Listed here are 13 point defects in crystals that contain oxygen with their maximum atomic spin moment and gap between filled and empty levels, each obtained from a PBE calculation in CP2K. The crystal structures used here had been relaxed beforehand with PBEsol.

| crystal | crystal structure | defect | max. spin moment of an atom (μB) | gap between filled and empty levels (eV) |
|---|---|---|---|---|
| ScNb2InO8 | P2 | F interstitial, cell of 25 atoms | 0.57 | 1.27 |
| MoPO5 | P4/n | P-on-Mo antisite, cell of 28 atoms | 0.97 | 0.73 |
| Li8HfO6 | R-3 | 16.7% N | 0.89 | 0.61 |
| LaYNb2O8 | C2 | Nb vacancy (site 1 of 2), cell of 23 atoms | 0.39 | 0.59 |
| Ba2HfTiO6 | P4mm | As-doped, cell of 30 atoms | 0.82 | 0.33 |
| HfSiO4 | P2_1 | B-doped, cell of 24 atoms | 0.45 | 0.28 |
| TiMnO3 | R3c | Mn vacancy, cell of 39 atoms | 4.53 | 0.19 |
| BaSnO3 | cubic perovskite | 25% V | 1.10 | 0.00 |
| Li2TaNbO6 | R3 | Ta vacancy, cell of 39 atoms | 1.02 | 0.00 |
| ZnN2O6 | Pa-3 | Al-doped, cell of 36 atoms | 0.09 | 0.00 |
| LiAlO2 | R-3m | 25% Cd, +1% biaxial strain in the (0001) plane | 0.15 | 0.00 |
| Y2TaNbO8 | C2 | Y vacancy (site 1 of 2), cell of 23 atoms | 0.51 | 0.00 |
| AlGaO3 | R32 | F interstitial, cell of 41 atoms | 0.24 | 0.00 |

In this table, gap between filled and empty levels and maximum atomic spin moment show no clear relation to each other.